### Films that contain gallium: surface energy and mean nearest-neighbour distance

Below are the surface energy and mean nearest-neighbour distance of 10 films that contain gallium. The values are results of PET-OMAD-S calculations carried out with UPET 0.3.1.

| crystal | crystal structure | film | surface energy (J/m²) | mean nearest-neighbour distance (Å) |
|---|---|---|---|---|
| ScGaN2(11-20) | P3m1 | 8.4 Å | 1.417 | 1.9413 |
| GaIn2N3(100) | Cmc2_1 | 15.6 Å | 1.543 | 2.0082 |
| Al2GaP2N(11-20) | P3m1 | 3.6 Å | 0.477 | 2.0685 |
| Al2GaP3(010) | Imm2 | 17.5 Å | 1.049 | 2.3488 |
| Ga4InP5(100) | Imm2 | 7.9 Å | 0.814 | 2.3508 |
| Ga2InSbP2(11-20) | P3m1 | 4.1 Å | 0.427 | 2.3938 |
| Ga3SbAs2(11-20) | P3m1 | 6.2 Å | 0.567 | 2.4783 |
| GaInAs2(11-20) | P3m1 | 10.4 Å | 0.469 | 2.5048 |
| GaAl3As4(11-20) | P-3m1 | 7.5 Å | 0.418 | 2.5987 |
| SrGa4(100) | I4/mmm | 6.6 Å | 0.684 | 2.7333 |

GaIn2N3(100) has the highest surface energy (1.543 J/m²) and GaAl3As4(11-20) the lowest (0.418 J/m²). Crystals with a higher surface energy mostly have a smaller mean nearest-neighbour distance.

The trend is broken by SrGa4(100) and Ga2InSbP2(11-20). With 0.684 J/m², SrGa4(100) has a higher surface energy than Ga2InSbP2(11-20) with 0.427 J/m², but the mean nearest-neighbour distance of SrGa4(100) (2.7333 Å) is larger than that of Ga2InSbP2(11-20) (2.3938 Å). Ga4InP5(100) and Al2GaP2N(11-20) also deviate from the trend: Ga4InP5(100) has the higher surface energy (0.814 J/m² against 0.477 J/m²), but its mean nearest-neighbour distance is larger (2.3508 Å against 2.0685 Å). Of the crystals in the table, 3 contain nitrogen. Their mean surface energy is 1.146 J/m², while that of the others is 0.633 J/m². The surface energy of Al2GaP2N(11-20) is 0.477 J/m² and that of GaInAs2(11-20) is 0.469 J/m², almost equal. Their mean nearest-neighbour distances differ clearly, 2.0685 Å against 2.5048 Å.